# A table of bulk modulus, volume per atom and minimum optical phonon frequency for crystals that contain antimony

Using the unnamed code with PBE, the bulk modulus, volume per atom and minimum optical phonon frequency were calculated for 8 crystals that contain antimony, and the table below gives the values.

```
crystal,structure,bulk modulus (GPa),volume per atom (Å³),min. optical phonon at Γ (cm⁻¹)
TaNb2Sb3,Cm,129.7,21.4,70.7
AlInSbN,P3m1,63.4,22.2,61.6
Al5Sb2As2P,Cm,61.2,25.4,61.0
Y4Bi3Sb,Pm-3m,55.7,31.2,48.2
GaIn2Sb2P,Cm,45.7,30.7,45.1
Ga4SbAsP2,R3m,60.9,23.8,42.2
In2SbP,P3m1,44.6,31.3,35.3
AlGaSbAs,P3m1,53.8,26.7,33.7
```

With 70.7 cm⁻¹, TaNb2Sb3 shows the highest minimum optical phonon frequency of the set, whereas AlGaSbAs, at 33.7 cm⁻¹, shows the lowest minimum optical phonon frequency. On the whole, a higher bulk modulus goes with a higher minimum optical phonon frequency in this table. Ga4SbAsP2 and Y4Bi3Sb run against this tendency: the bulk modulus of Ga4SbAsP2 is higher (60.9 GPa against 55.7 GPa), yet its minimum optical phonon frequency is lower (42.2 cm⁻¹ against 48.2 cm⁻¹). A mean minimum optical phonon frequency of 40.3 cm⁻¹ is found for the 3 crystals that contain gallium, compared with 55.4 cm⁻¹ for the others. For Al5Sb2As2P, the bulk modulus is 61.2 GPa and the minimum optical phonon frequency is 61.0 cm⁻¹. For Ga4SbAsP2, the bulk modulus is nearly the same at 60.9 GPa, while the minimum optical phonon frequency is clearly different at 42.2 cm⁻¹.